## Calculated volumes per atom of crystals with the zinc-blende structure

We calculate the volumes per atom of 8 crystals with the zinc-blende structure with PBE, using the unnamed code, and collect the values in the table below. The formula fixes the mean atomic mass, so this column does not depend on the calculations.

| crystal | mean atomic mass (u) | volume per atom (Å³) |
|---|---|---|
| PdTe | 117.0 | 27.69 |
| PtS | 113.6 | 19.85 |
| SeS | 55.5 | 27.88 |
| MgSe | 51.6 | 26.93 |
| YN | 51.5 | 18.39 |
| TiC | 29.9 | 13.21 |
| MgS | 28.2 | 23.12 |
| MgO | 20.2 | 12.27 |

The volume per atom and the mean atomic mass largely go together: a larger volume per atom usually comes with a higher mean atomic mass. The tendency does not hold for MgSe and PtS. With 26.93 Å³ against 19.85 Å³, MgSe has the larger volume per atom, yet its mean atomic mass is lower: 51.6 u against 113.6 u. PdTe and SeS have nearly the same volume per atom, 27.69 Å³ and 27.88 Å³, but their mean atomic mass differs clearly: 117.0 u against 55.5 u. The series MgO 12.27 Å³, MgS 23.12 Å³, MgSe 26.93 Å³ differs only in one element, taken from successive rows of one group, and the volume per atom rises throughout. SeS has the largest volume per atom in the table, 27.88 Å³, and MgO has the smallest, 12.27 Å³. PBE usually gives volumes slightly larger than measured, and so densities slightly too low.